The table below lists the maximum shift of a host atom, outward shift of the neighbours and defect formation energy of 11 point defects in crystals that contain titanium. All values were calculated with PBEsol using Quantum ESPRESSO 7.5.

```
crystal    crystal structure                                               defect  max. shift of a host atom (Å)  mean outward shift of neighbours (Å)  defect formation energy (eV)
ZrTiNbN3                Imm2                  Zr-on-Ti antisite, cell of 30 atoms                           0.06                                 0.061                           0.0
ZrTiO4                  Pnc2                  Ti-on-Zr antisite, cell of 24 atoms                           0.15                                -0.092                           1.3
TiNb2Al9                C2/m           Al vacancy (site 2 of 5), cell of 35 atoms                           0.17                                -0.056                           2.9
TiMoN                   P3m1                  Ti-on-Mo antisite, cell of 27 atoms                           0.04                                -0.038                          -1.6
Ti3WC4                  R-3m   C vacancy (next to 3 Ti and 3 W), cell of 31 atoms                           0.06                                 0.056                           0.1
Zr3TiN4                Pm-3m  N vacancy (next to 2 Ti and 4 Zr), cell of 31 atoms                           0.15                                 0.087                           3.2
ZrTiMn2O6                 R3                         Zr vacancy, cell of 39 atoms                           0.37                                 0.215                           6.5
Mg2Ti3O8              P6_3mc           Mg vacancy (4-fold site), cell of 25 atoms                           0.18                                 0.154                           8.4
HfTiO4                  C2/m            O vacancy (site 2 of 4), cell of 35 atoms                           0.12                                 0.013                           5.9
Ti2SiGe                 Pmmm           Ti vacancy (site 2 of 2), cell of 31 atoms                           0.13                                -0.056                           1.9
Ti2CN                   Amm2            C vacancy (site 2 of 3), cell of 23 atoms                           0.09                                 0.081                           0.8
```

Crystals with a higher defect formation energy tend to have a larger maximum shift of a host atom as well. The O vacancy in HfTiO4 and the Ti-on-Zr antisite in ZrTiO4 are one example that goes against this tendency. The O vacancy in HfTiO4 has the higher defect formation energy (5.9 eV against 1.3 eV), but its maximum shift of a host atom is smaller: 0.12 Å against 0.15 Å. The defect formation energy ranges from -1.6 eV for the Ti-on-Mo antisite in TiMoN to 8.4 eV for the Mg vacancy in Mg2Ti3O8. On average, the defect formation energy is 5.5 eV for the 4 crystals that contain oxygen and 1.0 eV for the rest.